Formation energy, minimum direct gap and mean nearest-neighbour distance for a set of crystals that contain copper

Calculations with GPAW 26.7.0 at the PBEsol level furnish the formation energy, minimum direct gap and mean nearest-neighbour distance of the 11 crystals that contain copper collected in the following table. Unlike the other columns, the mean atomic mass is fixed by the formula alone and was not calculated.

```
crystal             formation energy (eV/atom)  minimum direct gap (eV)  mean nearest-neighbour distance (Å)  mean atomic mass (u)
NaMgCuTe2 (P-4m2)                        −0.43                    1.011                                 2.81                    73
CaCu2Te2 (P-3m1)                         −0.61                    1.073                                 2.71                    84
K2CuBiCl6 (Fm-3m)                        −1.30                    1.850                                 2.70                    56
TaCu3Se4 (P-43m)                         −0.48                    1.956                                 2.44                    86
Cu3AsSe3 (R3c)                           −0.06                    0.668                                 2.42                    72
CdCu2SiSe4 (I-42m)                       −0.36                    0.335                                 2.38                    73
TaNbCu6S8 (P-42m)                        −0.63                    1.923                                 2.32                    57
NbCuO3 (R-3c)                            −1.95                    0.383                                 1.97                    41
Cu2WSnO6 (R-3)                           −1.39                    0.728                                 1.96                    53
AlGaCu2O4 (C2/m)                         −1.72                    1.444                                 1.88                    36
CuTeCN (P6_3mc)                           0.39                    1.377                                 1.57                    54
```

A higher mean atomic mass tends to accompany a larger mean nearest-neighbour distance in this table. Compare CdCu2SiSe4 with K2CuBiCl6. With 73 u against 56 u, CdCu2SiSe4 has a higher mean atomic mass, yet its mean nearest-neighbour distance of 2.38 Å is smaller than the 2.70 Å of K2CuBiCl6. The extremes of mean nearest-neighbour distance are found in NaMgCuTe2 (2.81 Å) and CuTeCN (1.57 Å).